Calculated formation energy and estimated Vickers hardness of crystals that contain arsenic

For 7 crystals that contain arsenic, the formation energy and estimated Vickers hardness were calculated with PET-OMAD-S, using UPET. The values are given in the table below.

```
crystal      structure  formation energy (eV/atom)  estimated Vickers hardness (GPa)
In3SbAs2          Imm2                      −0.147                               3.4
GaIn3Sb2As2      P-4m2                      −0.137                               3.5
In7SbAs5P          R3m                      −0.166                               3.7
Al2In3SbAs4         Cm                      −0.229                               4.1
Al6GaBAs8        P-42m                      −0.304                               6.4
Ga5InAs4N2          Pm                      −0.151                               6.6
B5As2P3            R3m                      −0.254                              18.1
```

The formation energy ranges from −0.304 eV/atom for Al6GaBAs8 to −0.137 eV/atom for GaIn3Sb2As2. For most entries, a higher estimated Vickers hardness is accompanied by a lower formation energy. Ga5InAs4N2 and Al2In3SbAs4 run against this tendency. Although Ga5InAs4N2 has the higher estimated Vickers hardness (6.6 GPa, compared with 4.1 GPa for Al2In3SbAs4), its formation energy of −0.151 eV/atom is higher than the −0.229 eV/atom of Al2In3SbAs4. The 4 crystals that contain antimony have a mean formation energy of −0.170 eV/atom, the others one of −0.236 eV/atom.